Calculated volume per atom and density for crystals of three elements

Below are the volume per atom and density of 11 crystals of three elements. They were calculated with MACE, using MACE-MPA-0+D3(BJ). The column for mean atomic mass was derived from the chemical formula, not calculated.

\begin{tabular}{lrrr}
\hline
crystal & volume per atom (Å³) & density (g/cm³) & mean atomic mass (u) \\
\hline
HfZnO3 (R3c) & 11.708 & 8.28 & 58.37 \\
CoAgO2 (R-3m) & 10.718 & 7.70 & 49.70 \\
AgNbO3 (cubic perovskite) & 12.886 & 6.41 & 49.75 \\
BaZrO3 (I4/mcm) & 15.150 & 6.06 & 55.31 \\
InCuSe2 (I-42d) & 24.399 & 5.72 & 84.08 \\
MgZnO2 (P-3m1) & 9.664 & 5.23 & 30.42 \\
BaIBr (half-Heusler) & 42.303 & 4.50 & 114.71 \\
Al3InN4 (Pm) & 11.620 & 4.50 & 31.47 \\
TiSi3O8 (P2/m) & 8.512 & 4.23 & 21.68 \\
GeSnS4 (I4\_1/a) & 23.605 & 3.75 & 53.26 \\
ZrSiO4 (Imm2) & 24.503 & 2.07 & 30.55 \\
\hline
\end{tabular}

Crystals with a larger volume per atom mostly had a higher mean atomic mass as well. One exception was ZrSiO4: its volume per atom was larger than that of HfZnO3 (24.503 Å³ against 11.708 Å³), yet its mean atomic mass was lower (30.55 u against 58.37 u).